### Calculated formation energy and band gap for crystals that contain magnesium

We now look at 9 crystals that contain magnesium. Their formation energy and band gap, as given below, come from PBE calculations carried out in GPAW 26.7.0. We should keep in mind that the mean atomic mass comes from the formula alone, not from the calculations.

\begin{tabular}{lrrr}
\hline
crystal & formation energy (eV/atom) & band gap (eV) & mean atomic mass (u) \\
\hline
Mg3Bi2 (P-3m1) & -0.2249 & 0.000 & 98 \\
Ba3Mg2Hf3As10 (Amm2) & -0.6021 & 0.000 & 97 \\
BaMgPt6O8 (Pm-3) & -0.8972 & 0.000 & 91 \\
MgAu2C2 (P-3m1) & 1.2088 & 0.000 & 88 \\
MgZnCd2Se4 (Pm) & -0.7911 & 1.001 & 79 \\
MgPbS2 (P4/mmm) & -0.8246 & 0.000 & 74 \\
Mg4Te2SeS (P4mm) & -1.0237 & 0.992 & 58 \\
MgZn5S6 (P3m1) & -0.9186 & 2.111 & 45 \\
Mg3AlBS6 (Pmn2\_1) & -1.1022 & 2.505 & 28 \\
\hline
\end{tabular}

- Crystals with a higher mean atomic mass mostly have a higher formation energy as well, although this is a tendency rather than a strict rule.
- Compare Ba3Mg2Hf3As10 with MgAu2C2. Although the mean atomic mass of Ba3Mg2Hf3As10 (97 u) is higher than that of MgAu2C2 (88 u), the formation energy of Ba3Mg2Hf3As10 (-0.6021 eV/atom) is lower than that of MgAu2C2 (1.2088 eV/atom).
- MgAu2C2 has the highest formation energy of the table, 1.2088 eV/atom. At the other end is Mg3AlBS6, with -1.1022 eV/atom.
- If we separate out the 4 crystals that contain sulfur, their formation energy averages -0.9673 eV/atom. For the rest, the average is -0.2613 eV/atom.